Below are 9 crystals of space group P-4m2. For each, the band gap and volume per atom were calculated. The calculations used r2SCAN+D3(BJ) in GPAW 26.7.0.

| crystal | band gap (eV) | volume per atom (Å³) |
|---|---|---|
| LiCuBr2 | 2.2 | 22.33 |
| GeSiC2 | 1.8 | 11.06 |
| ZnCdSe2 | 1.4 | 25.10 |
| GaBP2 | 0.6 | 15.65 |
| AlBN2 | 3.7 | 8.02 |
| MgCdTe2 | 2.1 | 33.73 |
| Ga3CuP2Se2 | 0.9 | 20.91 |
| Ga3CuP2Te2 | 0.6 | 23.30 |
| Al2AsP | 1.6 | 21.46 |

Here the band gap does not follow the volume per atom in any clear pattern. 3 crystals in the table contain gallium. Their mean band gap is 0.7 eV. The others average 2.1 eV.